Calculations with LDA (VWN) in FLEUR supplied the densities of states near the Fermi level for the 11 crystals of space group R-3m listed here. The geometries were not optimised in these calculations but taken from an earlier relaxation with PBE. No calculation was needed for the mean atomic mass, which is fixed by the composition of each crystal.

```json
[
  {"crystal": "LaY", "mean atomic mass (u)": 113.9, "DOS within 0.2 eV of the Fermi level (states/eV per atom)": 1.31},
  {"crystal": "HfNbGe2", "mean atomic mass (u)": 104.2, "DOS within 0.2 eV of the Fermi level (states/eV per atom)": 0.58},
  {"crystal": "GeSn", "mean atomic mass (u)": 95.7, "DOS within 0.2 eV of the Fermi level (states/eV per atom)": 0.20},
  {"crystal": "Zn4SnSe5", "mean atomic mass (u)": 77.5, "DOS within 0.2 eV of the Fermi level (states/eV per atom)": 0.12},
  {"crystal": "ZrWN2", "mean atomic mass (u)": 75.8, "DOS within 0.2 eV of the Fermi level (states/eV per atom)": 0.47},
  {"crystal": "Li4Tl2TeC", "mean atomic mass (u)": 72.0, "DOS within 0.2 eV of the Fermi level (states/eV per atom)": 0.33},
  {"crystal": "FeNi", "mean atomic mass (u)": 57.3, "DOS within 0.2 eV of the Fermi level (states/eV per atom)": 0.96},
  {"crystal": "HfNbO4", "mean atomic mass (u)": 55.9, "DOS within 0.2 eV of the Fermi level (states/eV per atom)": 0.99},
  {"crystal": "Al2Ni3Cu3", "mean atomic mass (u)": 52.6, "DOS within 0.2 eV of the Fermi level (states/eV per atom)": 0.49},
  {"crystal": "ZrTiN2", "mean atomic mass (u)": 41.8, "DOS within 0.2 eV of the Fermi level (states/eV per atom)": 0.40},
  {"crystal": "Mg", "mean atomic mass (u)": 24.3, "DOS within 0.2 eV of the Fermi level (states/eV per atom)": 0.40}
]
```

Among these crystals, LaY has the highest density of states near the Fermi level, at 1.31 states/eV per atom, and Zn4SnSe5 the lowest, at 0.12 states/eV per atom. No consistent connection between mean atomic mass and density of states near the Fermi level can be read from these values.